Computed volume per atom and formation energy of crystals that contain strontium

The table lists volume per atom and formation energy for 9 crystals that contain strontium, all calculated with MACE-MPA-0 in MACE.

```
crystal        structure  volume per atom (Å³)  formation energy (eV/atom)
SrScFe4Ge4          C2/m                  16.4                      -0.293
SrTiRu2Si2          P4mm                  20.1                      -0.486
SrZrGa4Pd4          P4mm                  18.8                      -0.631
Sr2MgReSe6         Fm-3m                  26.3                      -0.838
SrLi4P2             R-3m                  17.9                      -0.841
SrSi6N8             Imm2                  12.0                      -1.157
SrCaRuO4            I4mm                  13.4                      -2.208
SrMgNb2O6         P4/mmm                  13.2                      -2.572
BaSrCaMgSi2O8       P3m1                  13.2                      -3.124
```

At the top of the range in volume per atom stood Sr2MgReSe6 with 26.3 Å³, and at the bottom SrSi6N8 with 12.0 Å³. Where the formation energy was higher, the volume per atom was mostly larger too. Against this tendency, SrScFe4Ge4 had a higher formation energy than Sr2MgReSe6 (-0.293 eV/atom and -0.838 eV/atom) but a smaller volume per atom (16.4 Å³ and 26.3 Å³). A similar formation energy (-0.838 eV/atom for Sr2MgReSe6, -0.841 eV/atom for SrLi4P2) did not mean a similar volume per atom, which came out as 26.3 Å³ and 17.9 Å³. The 3 crystals that contain oxygen had a mean volume per atom of 13.3 Å³, the others one of 18.6 Å³.